**Crystals of three elements: formation energy and volume per atom**

For 9 crystals of three elements, the table gives the formation energy and volume per atom that MACE-MPA-0 calculations in MACE yield. The formula alone fixes the mean atomic mass, so this column does not depend on the calculations.

```
crystal	formation energy (eV/atom)	volume per atom (Å³)	mean atomic mass (u)
Ga2CoAg (Amm2)	0.031	16.97	76.6
Fe5Co2Pt3 (P4/mmm)	-0.119	13.17	98.2
HgCdTe2 (Ima2)	-0.341	36.90	142.1
CoNi2Si6 (Immm)	-0.422	13.23	38.3
NaAgS (I4/mmm)	-0.629	28.21	54.3
NaSbSe2 (Pmmn)	-0.634	26.32	75.7
ZrCoSb (half-Heusler)	-0.706	18.80	90.6
Zn7Se5S2 (R3m)	-0.741	22.72	65.5
LiTaO3 (Cmcm)	-2.708	14.78	47.2
```

The volume per atom ranges from 13.17 Å³ for Fe5Co2Pt3 to 36.90 Å³ for HgCdTe2. The volume per atom does not follow the mean atomic mass in any clear way here. Splitting the table, we find a mean volume per atom of 15.54 Å³ for the 4 crystals that contain cobalt and of 25.79 Å³ for all others.